**Table of band gap, density and effective hole mass for crystals that contain arsenic**

The data set covers 9 crystals that contain arsenic. Their band gap, density and effective hole mass are computed values, from LDA calculations run in CP2K.

```
crystal            band gap (eV)  density (g/cm³)  hole mass (mₑ)
B3SbAsP (P3m1)              0.52            5.150            0.26
AlGa2SbAs2 (Cm)             0.61            5.041            0.11
AlIn3As2P2 (Cmm2)           0.62            4.881            0.13
Ga3As2P (I-4m2)             0.83            5.057            0.12
AlGa3In2AsP5 (P1)           1.25            4.425            0.19
Al2GaAsP2 (P3m1)            1.32            3.489            0.27
Al6AsP5 (P-4m2)             1.34            2.661            0.33
CaGaAsO (P6_3mc)            1.64            4.592            0.21
PbSbAsO6 (P-31c)            1.71            6.925            0.64
```

PbSbAsO6 has the largest effective hole mass of all entries, at 0.64 mₑ. At the other end is AlGa2SbAs2, with 0.11 mₑ. In most cases, the entries with a larger band gap are also those with a larger effective hole mass. Ga3As2P and B3SbAsP go against this tendency. The band gap of Ga3As2P is larger (0.83 eV compared with 0.52 eV), but its effective hole mass, at 0.12 mₑ, is smaller than the 0.26 mₑ of B3SbAsP. The mean effective hole mass is 0.18 mₑ for the 5 crystals that contain gallium and 0.34 mₑ for those that do not.

As is usual for LDA, the calculated band gaps here are likely to be smaller than measured values.